## Table: density and volume per atom of crystals of space group I4/mmm

The table lists density and volume per atom for 12 crystals of space group I4/mmm, calculated with r2SCAN in GPAW. Only the mean atomic mass is not computed here. It is derived from the formula.

| crystal | density (g/cm³) | mean atomic mass (u) | volume per atom (Å³) |
|---|---|---|---|
| Ge3Te2S | 5.76 | 84.2 | 24.3 |
| Tl2CdCl4 | 5.22 | 94.7 | 30.1 |
| Cu5Br4F | 5.76 | 65.6 | 18.9 |
| Zr2Zn | 6.74 | 82.6 | 20.4 |
| Cs2SnPbBr6 | 4.36 | 107.1 | 40.8 |
| Li2PdH2 | 4.11 | 24.5 | 9.9 |
| SrLi2Ta2O7 | 6.70 | 47.9 | 11.9 |
| Pd | 11.65 | 106.4 | 15.2 |
| SrAg2Si2 | 5.89 | 71.9 | 20.3 |
| Ba2ZrO4 | 6.00 | 61.4 | 17.0 |
| K2AgF4 | 3.55 | 37.4 | 17.5 |
| Ba2NbO4 | 6.33 | 61.7 | 16.2 |

The volume per atom spans 9.9 Å³ (Li2PdH2) to 40.8 Å³ (Cs2SnPbBr6). Crystals with a higher mean atomic mass mostly have a larger volume per atom. Pd and Cu5Br4F run against this: Pd has the higher mean atomic mass (106.4 u against 65.6 u), yet its volume per atom is smaller, 15.2 Å³ against 18.9 Å³. Likewise, Ba2NbO4 has a higher mean atomic mass than K2AgF4 (61.7 u against 37.4 u) while its volume per atom (16.2 Å³) is smaller than that of K2AgF4 (17.5 Å³). Cs2SnPbBr6 (mean atomic mass 107.1 u, volume per atom 40.8 Å³) and Pd (mean atomic mass 106.4 u, volume per atom 15.2 Å³) match in mean atomic mass but not in volume per atom.